Crystals of space group P-4m2 compared by formation energy, net spin moment per atom and volume per atom

The table lists the formation energy, net spin moment per atom and volume per atom of 10 crystals of space group P-4m2, calculated with PBE in VASP 6.6.1. The mean atomic mass needs no calculation of the crystal. The formula gives it.

```
crystal        formation energy (eV/atom)  net moment per atom (μB)  mean atomic mass (u)  volume per atom (Å³)
Sr8V3Rh2                             0.53                      0.00                 81.51                 34.94
Ca3LaFe8                             0.43                      1.13                 58.83                 18.83
Mn4Si3Sb5                            0.07                      0.74                 76.07                 17.73
TiAl2GaSb2As2                       -0.21                      0.12                 70.61                 27.08
Nb4FeNi2As8                         -0.30                      0.08                 76.28                 16.30
Sr4Ni7Sn9                           -0.38                      0.00                 91.49                 22.05
RbScFeN2                            -0.48                      0.44                 42.86                 19.42
Hf4Ni3As8                           -0.67                      0.00                 99.29                 16.96
Lu2Hf2Ni3As8                        -0.76                      0.00                 98.83                 17.74
Zr4Ni3As8                           -0.77                      0.00                 76.02                 17.27
```

Those that contain nickel, 5 in all, average 0.02 μB in net spin moment per atom. The remaining crystals average 0.49 μB. As a tendency, the mean atomic mass is lower where the net spin moment per atom is larger. An exception: Mn4Si3Sb5 has a larger net spin moment per atom than TiAl2GaSb2As2 (0.74 μB against 0.12 μB), and still its mean atomic mass of 76.07 u is higher than that of TiAl2GaSb2As2, 70.61 u.

Whether all these crystals can be made is not shown by such calculations, and some of them exist only on paper.